Calculations with EAM in LAMMPS 22 Jul 2025 were carried out for 19 crystals of space group R3m, and the resulting longitudinal speed of sound, elastic constant C44, elastic constant C11 and transverse speed of sound are tabulated below.

| crystal | longitudinal speed of sound (km/s) | C44 (GPa) | C11 (GPa) | transverse speed of sound (km/s) |
|---|---|---|---|---|
| Ti2Al2Cu | 5.312 | 23.53 | 138.69 | 2.553 |
| AlCu3Pt | 3.745 | 25.20 | 168.34 | 1.709 |
| Al2CuAg2 | 4.649 | 30.03 | 162.97 | 2.204 |
| AlCu2Ag | 4.598 | 30.17 | 166.63 | 2.055 |
| Al2Cu4Pt | 3.958 | 30.55 | 147.41 | 1.872 |
| Al3NiAg | 5.220 | 30.85 | 158.79 | 2.543 |
| Al3CuAg | 5.253 | 31.06 | 156.09 | 2.516 |
| Al2Cu2Ag | 4.996 | 31.18 | 174.08 | 2.333 |
| Al3Cu3Ag | 4.766 | 31.83 | 148.12 | 2.237 |
| Fe2Co2Ni | 4.968 | 41.82 | 256.66 | 2.368 |
| Fe2Co2Pt | 4.294 | 42.43 | 250.21 | 1.955 |
| Fe4CoNi3 | 4.981 | 43.52 | 258.75 | 2.404 |
| Fe2Co2Pd | 4.858 | 44.72 | 242.72 | 2.321 |
| Co2Cu2Pt | 4.247 | 45.56 | 239.48 | 2.039 |
| Fe2CoNi2 | 5.128 | 47.66 | 270.51 | 2.524 |
| FeCo2Pd2 | 4.980 | 49.94 | 273.00 | 2.365 |
| Co2NiPd2 | 4.933 | 50.13 | 266.14 | 2.374 |
| Ta2Co9W | 4.762 | 50.74 | 285.26 | 1.983 |
| CoNi2Cu | 5.415 | 63.97 | 289.14 | 2.892 |

Crystals with a higher transverse speed of sound tend to have a higher longitudinal speed of sound as well. Co2NiPd2 does not follow this tendency. Compared with Al2Cu2Ag, it has the higher transverse speed of sound (2.374 km/s against 2.333 km/s), but the lower longitudinal speed of sound (4.933 km/s against 4.996 km/s). In addition, AlCu2Ag deviates from the tendency when compared with Ta2Co9W. Its transverse speed of sound is higher (2.055 km/s compared with 1.983 km/s), whereas its longitudinal speed of sound is lower than that of Ta2Co9W (4.598 km/s compared with 4.762 km/s). The mean transverse speed of sound is 1.894 km/s for the 4 crystals that contain platinum and 2.378 km/s for all others in the table.